**Point defects in crystals that contain nitrogen: maximum shift of a host atom, density of states near the Fermi level and defect formation energy**

For 13 point defects in crystals that contain nitrogen, maximum shift of a host atom, density of states near the Fermi level and defect formation energy as calculated with PBEsol using VASP.

```
crystal    crystal structure                                                              defect  max. shift of a host atom (Å)  DOS within 0.4 eV of the Fermi level (states/eV per atom)  defect formation energy (eV)
TaNb2CN2                P3m1                                        Ta vacancy, cell of 23 atoms                          0.131                                                        0.3                          4.47
Zr5CN4                  C2/m                          Zr vacancy (next to 6 N), cell of 29 atoms                          0.133                                                        0.2                          3.64
ZrTi4N5                 C2/m                          Ti vacancy (site 2 of 2), cell of 29 atoms                          0.122                                                        0.3                          3.50
Ga6AsP2N3                 Cm                          Ga vacancy (site 5 of 6), cell of 23 atoms                          1.986                                                        0.1                          2.66
Nb2CN                   Imm2                                         C vacancy, cell of 31 atoms                          0.036                                                        0.5                          1.58
W2Mo3N5                P-6m2                    W-on-Mo antisite (site 1 of 2), cell of 40 atoms                          0.018                                                        0.5                          0.39
W2MoN3                   R32                                         N vacancy, cell of 23 atoms                          0.056                                                        0.4                          0.32
Hf2TiNbN4               Pmmm                                    O interstitial, cell of 33 atoms                          0.483                                                        0.4                          0.20
ZrHf6InN8              Fm-3m                                 Zr-on-Hf antisite, cell of 32 atoms                          0.033                                                        0.3                         −0.03
TaNbVN3                 P3m1                                  Nb-on-V antisite, cell of 24 atoms                          0.044                                                        0.1                         −0.12
HfN                   I4/mmm  N vacancy, −1% biaxial strain in the (001) plane, cell of 31 atoms                          0.023                                                        0.3                         −0.34
Hf2CN                 P4/mmm                                   N-on-C antisite, cell of 32 atoms                          0.024                                                        0.2                         −1.77
Nb2MoN3                P-6m2                                 Nb-on-Mo antisite, cell of 24 atoms                          0.010                                                        0.2                         −2.10
```

The Ta vacancy in TaNb2CN2 tops the table in defect formation energy with 4.47 eV, and the Nb-on-Mo antisite in Nb2MoN3 comes last with −2.10 eV. On the whole, the higher the defect formation energy, the larger the maximum shift of a host atom.

An exception is the W-on-Mo antisite in W2Mo3N5: its defect formation energy is higher than that of the Nb-on-V antisite in TaNbVN3 (0.39 eV against −0.12 eV), yet its maximum shift of a host atom is smaller (0.018 Å against 0.044 Å). The 4 crystals that contain hafnium have a mean defect formation energy of −0.48 eV, the others 1.59 eV.

Each defect is neutral, and its energy counts atoms as exchanged with the pure elements.